**Calculated effective electron mass and band gap of crystals that contain hafnium**

I ran TASK calculations in VASP for 7 crystals that contain hafnium, and the table gives the resulting effective electron mass and band gap. The geometries used here come from an earlier relaxation with r2SCAN.

| crystal | structure | electron mass (mₑ) | band gap (eV) |
|---|---|---|---|
| HfRuTe | half-Heusler | 0.169 | 0.74 |
| HfZnGa2N4 | I-42m | 0.373 | 3.31 |
| HfSnS4 | I-4 | 0.638 | 2.38 |
| BaHfAl2O6 | P4/mmm | 0.639 | 3.14 |
| ZrHf2GeO8 | C2/m | 0.682 | 3.84 |
| HfZnO3 | R-3 | 1.716 | 5.80 |
| HfZnF6 | R-3 | 2.678 | 8.30 |

Of the crystals listed, HfZnF6 has the largest band gap, at 8.30 eV, while HfRuTe has the smallest, at 0.74 eV. Crystals with a larger effective electron mass tend to have a larger band gap as well, although the trend is not strict. This does not hold for HfSnS4 and HfZnGa2N4. Although the effective electron mass of HfSnS4 is larger (0.638 mₑ compared with 0.373 mₑ), its band gap is smaller (2.38 eV compared with 3.31 eV). For the 3 crystals that contain zinc, the band gap averages 5.80 eV. The remaining crystals average 2.52 eV.